Calculations with r2SCAN in VASP 6.6.1 gave the volume per atom and density of the 9 crystals with the hcp structure listed here.

```
crystal  volume per atom (Å³)  density (g/cm³)
Be                        7.9              1.9
H                        11.4              0.1
S                        17.0              3.1
Cl                       22.0              2.7
Tl                       30.2             11.2
Ta                       18.5             16.2
B                         9.3              1.9
As                       19.0              6.5
Sn                       27.0              7.3
```

Of all entries, the density of Ta was highest (16.2 g/cm³), and that of H was lowest (0.1 g/cm³). As a tendency, the density was higher for crystals with a larger volume per atom. Against this tendency, the density of Cl (2.7 g/cm³) was lower than that of Ta (16.2 g/cm³), even though its volume per atom was larger (22.0 Å³ against 18.5 Å³). Density was obtained as the mean atomic mass divided by the volume per atom. With the mass in u and the volume in Å³, the quotient was multiplied by 1.6605 to give g/cm³.